Listed below are the density and formation energy of 17 crystals that contain germanium. The numbers come from calculations with rev-vdW-DF2 as the method and CP2K as the code.

| crystal | structure | density (g/cm³) | formation energy (eV/atom) |
|---|---|---|---|
| Ge2Sn5C5 | P3m1 | 6.296 | 1.25 |
| Ge2Sn5C3 | P3m1 | 5.913 | 0.77 |
| Ti3SiGe4 | P-43m | 3.897 | 0.44 |
| Si6GeSn3C2 | Cm | 4.421 | 0.38 |
| Si8GeC3 | Cm | 2.846 | 0.37 |
| Si2GeC | P3m1 | 3.747 | 0.34 |
| Si2GeC | P-4m2 | 3.796 | 0.31 |
| Ge7Sn3Pb2 | Cm | 5.839 | 0.17 |
| NbSi5Ge3C3 | P3m1 | 4.423 | 0.17 |
| Si3Ge7 | R3m | 4.303 | 0.03 |
| ZrW3Si4Ge | Cm | 10.027 | -0.02 |
| Zr2Si4GeC5 | P3m1 | 4.470 | -0.06 |
| Si6GeC5 | P3m1 | 3.384 | -0.07 |
| SiGe4SnN8 | C2/m | 6.118 | -0.12 |
| YRe2GeC | Cmcm | 11.256 | -0.25 |
| GeSnTeSe | R3m | 5.716 | -0.33 |
| ScGe2SbS5 | P3m1 | 4.027 | -0.86 |

In the density column, the top value is found for YRe2GeC and the bottom value for Si8GeC3, 11.256 g/cm³ and 2.846 g/cm³ respectively. Sorting by density does not put the formation energy values into any recognisable order.